The density and minimum direct gap shown for these 17 crystals that contain germanium are calculated values, obtained with RPBE in VASP.

```
crystal	structure	density (g/cm³)	minimum direct gap (eV)
HfGe	zinc blende	7.2	0.28
ZrHfGeSnO8	I-4	7.1	3.22
ZrHfSiGeO8	I-4	6.5	4.20
ZrHfTiGeO8	I-4	6.5	3.39
HfTiGe2O8	Immm	6.3	1.41
GeSnO4	Cmmm	6.2	0.48
GeTe	rock salt	5.9	0.45
GeO2	rutile	5.7	0.84
GeC	R-3m	5.5	1.54
MgGeO3	R-3	4.6	3.55
Ge2N2O	Cmc2_1	4.2	2.41
Si2GeN4	I-42d	4.1	2.99
MgGeN2	P2_1/c	3.9	2.14
SiGe	P3m1	3.7	0.20
SiGe	zinc blende	3.7	1.18
Ge2SnO6	C222	3.5	2.35
BeGeP2	I-42d	3.3	1.39
```

There is no obvious trend linking minimum direct gap to density among these crystals. Those that contain hafnium, 5 in all, reach a mean density of 6.7 g/cm³, while the remaining crystals average 4.5 g/cm³. The minimum direct gap of HfTiGe2O8 is 1.41 eV, almost that of BeGeP2, 1.39 eV. Their densities, 6.3 g/cm³ and 3.3 g/cm³, are clearly apart. With RPBE, crystals usually come out slightly too large, so their densities are slightly too low.